### Fermi velocity, density and lattice parameter a of crystals of space group Fm-3m: calculated values

Listed below are 10 crystals of space group Fm-3m with their Fermi velocity, density and lattice parameter a. These are calculated values, obtained with PBE in GPAW 26.7.0.

| crystal | mean Fermi velocity (×10⁵ m/s) | density (g/cm³) | a (Å) |
|---|---|---|---|
| Ni3Si | 4.4 | 7.79 | 5.5837 |
| Fe3Ge | 3.1 | 8.43 | 5.7403 |
| FeCu3 | 4.4 | 8.40 | 5.7982 |
| Cu3Ru | 1.6 | 9.50 | 5.8857 |
| Cu3Pt | 7.4 | 12.24 | 5.9367 |
| Ru3Si | 2.4 | 10.07 | 6.0223 |
| Li3Au | 7.2 | 5.73 | 6.3212 |
| AlAg3 | 13.0 | 8.47 | 6.5036 |
| LiMg3 | 10.1 | 1.54 | 7.0159 |
| ZnPb3 | 10.3 | 10.00 | 7.6982 |

At 13.0 ×10⁵ m/s, the Fermi velocity of AlAg3 is the highest in the table. That of Cu3Ru, at 1.6 ×10⁵ m/s, is the lowest. The lattice parameter a and the Fermi velocity tend to rise together: crystals with a larger lattice parameter a mostly show a higher Fermi velocity. This does not hold for Cu3Ru and Ni3Si. The lattice parameter a of Cu3Ru is larger, at 5.8857 Å against 5.5837 Å, but its Fermi velocity is lower, at 1.6 ×10⁵ m/s against 4.4 ×10⁵ m/s. Likewise, Ru3Si has a larger lattice parameter a than FeCu3, at 6.0223 Å against 5.7982 Å, but a lower Fermi velocity, at 2.4 ×10⁵ m/s against 4.4 ×10⁵ m/s. Although the lattice parameter a of Cu3Ru and that of Cu3Pt are almost equal, at 5.8857 Å and 5.9367 Å, their Fermi velocity differs clearly: 1.6 ×10⁵ m/s against 7.4 ×10⁵ m/s.

Volumes obtained with PBE tend to be slightly larger than measured ones, which makes the densities slightly too low.